Substitution energy, maximum gap near the Fermi level and change in volume per atom across point defects in crystals that contain aluminium

Calculations with r2SCAN+rVV10 in the unnamed code supplied the substitution energy, maximum gap near the Fermi level and change in volume per atom shown for the 16 point defects in crystals that contain aluminium in this table.

| crystal | crystal structure | defect | substitution energy (eV) | max. gap near the Fermi level (eV) | change in volume (%) |
|---|---|---|---|---|---|
| AlPO4 | I-4 | Ga-doped, cell of 30 atoms | 3.29 | 6.239 | -0.93 |
| Mg2Al3GaO8 | R-3m | Ge-doped, cell of 28 atoms | 6.48 | 3.556 | 2.90 |
| ZnAl2O4 | spinel | As-doped, cell of 56 atoms | 7.48 | 3.096 | 1.79 |
| MnAl2O4 | spinel | Bi-doped, cell of 56 atoms | 6.56 | 2.903 | 2.54 |
| LaAlO3 | R-3c | Mo-doped, cell of 40 atoms | 4.99 | 2.433 | 3.03 |
| GaAlN2 | P3m1 | C-doped, cell of 48 atoms | 4.08 | 2.374 | 0.54 |
| SrAlGaS4 | P4/nbm | Sn-doped, cell of 28 atoms | 3.74 | 2.243 | 1.46 |
| Mg2AlAgTe4 | I-42m | Cd-doped, cell of 40 atoms | 1.32 | 2.219 | 0.81 |
| AlN | zinc blende | Te-doped, cell of 54 atoms | 9.80 | 1.821 | 2.53 |
| AlAgS2 | P3m1 | Hg-doped, cell of 36 atoms | 4.08 | 1.761 | 2.06 |
| AlGa5N6 | P3m1 | Pb-doped, cell of 48 atoms | 4.92 | 1.622 | 2.50 |
| Zn2AlCuTe4 | I-42m | In-doped, cell of 40 atoms | 0.33 | 1.541 | 0.99 |
| AlAgO2 | P6_3/mmc | Tl-doped, cell of 32 atoms | 8.51 | 1.527 | 5.58 |
| Al3Ga4As5P2 | R3m | Si-doped, cell of 42 atoms | 1.77 | 1.288 | -0.04 |
| AlGa3P4 | P-43m | Ni-doped, cell of 32 atoms | 1.91 | 1.030 | -0.97 |
| ZnAlNO | Pmc2_1 | As-doped, cell of 32 atoms | 7.57 | 0.813 | 4.98 |

The largest change in volume per atom in the set belongs to Tl-doped AlAgO2 (5.58 %), and the smallest belongs to Ni-doped AlGa3P4 (-0.97 %). On the whole, the change in volume per atom follows the substitution energy. Where the substitution energy is higher, the change in volume per atom is usually larger too. Among the crystals that break the pattern are Ga-doped AlPO4 and In-doped Zn2AlCuTe4, where a higher substitution energy for Ga-doped AlPO4 (3.29 eV against 0.33 eV) goes with a smaller change in volume per atom (-0.93 % against 0.99 %).

Defects here carry no charge, and their energies are taken relative to the pure elements with which atoms are exchanged.